Listed here are 10 crystals of space group Fmm2 and their volume per atom, density and formation energy, each value calculated by the unnamed code with PBEsol.

```
crystal         volume per atom (Å³)  density (g/cm³)  formation energy (eV/atom)
Zr2HfSnS2O6                    14.45              6.1                     -2.5185
Zr2HfSnSe2O6                   15.34              6.6                     -2.4469
Zr2HfSnTe2O6                   19.10              6.0                     -2.3065
Ba4Mg2In2SiGe3                 30.13              4.9                     -0.4545
Pb2SeS3                        23.75              6.9                     -0.3341
Al2Ni12BiSb                    11.92              9.5                     -0.2131
AlGaIn2Sb2As2                  28.39              5.3                     -0.1531
Al3Cu2Sn                       15.80              5.7                     -0.0977
AlCu2Sn3                       18.83              7.5                      0.0071
Si3Sn                          24.53              3.4                      0.1916
```

Volume per atom tends to be smaller where density is higher. Compare Pb2SeS3 and Al3Cu2Sn. Pb2SeS3 has a higher density (6.9 g/cm³ vs 5.7 g/cm³), but its volume per atom is larger: 23.75 Å³ vs 15.80 Å³. Mean atomic mass: 98.26 u for Pb2SeS3, 54.46 u for Al3Cu2Sn. Because of this, Pb2SeS3 is denser than Al3Cu2Sn even though its atoms take up more room. Zr2HfSnS2O6 6.1 g/cm³, Zr2HfSnSe2O6 6.6 g/cm³, Zr2HfSnTe2O6 6.0 g/cm³: going down the group, density shows no steady trend. The highest density belongs to Al2Ni12BiSb (9.5 g/cm³), the lowest density to Si3Sn (3.4 g/cm³).